### Minimum direct gap, ionisation energy, electron affinity and mean nearest-neighbour distance in films with (11-20) faces

The table lists the minimum direct gap, ionisation energy, electron affinity and mean nearest-neighbour distance of 14 films with (11-20) faces. All values were calculated with PBE in VASP.

```
crystal,crystal structure,film,minimum direct gap (eV),ionisation energy (eV),electron affinity (eV),mean nearest-neighbour distance (Å)
NaCaLaI6(11-20),P312,11.9 Å,2.52,6.394,3.88,3.098
Mg2Zn2HgTe5(11-20),R3m,9.0 Å,1.55,5.405,3.85,2.702
GaAlSb2(11-20),P3m1,8.8 Å,1.29,4.898,3.94,2.668
AlInSbAs(11-20),R3m,8.7 Å,1.02,4.892,3.98,2.599
Al2GaSb2As(11-20),P3m1,4.3 Å,1.51,5.160,3.66,2.536
CdHg2S3(11-20),P3m1,6.3 Å,1.12,5.701,4.58,2.520
AlInSbP(11-20),P3m1,6.5 Å,1.11,5.126,4.31,2.483
Al4GaSb2As3(11-20),R3m,4.2 Å,1.71,5.328,3.68,2.472
MgZnSeS(11-20),P3m1,4.1 Å,3.08,6.316,3.23,2.334
LiNbS3(11-20),R3c,9.5 Å,1.25,6.379,5.18,2.312
Zn2SeS(11-20),P3m1,3.9 Å,2.90,6.154,3.25,2.304
Al8SbAs4P2N(11-20),–,"8 Å, N at the surface",1.30,5.175,3.94,2.303
ZnSiP2(11-20),P3m1,9.5 Å,0.53,4.928,4.77,2.240
AlInO3(11-20),R3c,10.4 Å,1.73,6.591,4.86,1.924
```

The minimum direct gap tends to follow the ionisation energy. When the ionisation energy is higher, the minimum direct gap is mostly larger. LiNbS3(11-20) and Al4GaSb2As3(11-20) break the pattern. The ionisation energy is 6.379 eV for LiNbS3(11-20) and 5.328 eV for Al4GaSb2As3(11-20). The minimum direct gap is 1.25 eV for LiNbS3(11-20) and 1.71 eV for Al4GaSb2As3(11-20), so that of LiNbS3(11-20) is smaller. A mean minimum direct gap of 0.98 eV holds for the 3 crystals that contain phosphorus. The other crystals have a mean minimum direct gap of 1.79 eV. With 6.316 eV and 6.379 eV, MgZnSeS(11-20) and LiNbS3(11-20) hardly differ in ionisation energy. In minimum direct gap they clearly do, with 3.08 eV and 1.25 eV. Of all crystals here, MgZnSeS(11-20) has the largest minimum direct gap, with 3.08 eV. At the other end is ZnSiP2(11-20), with 0.53 eV.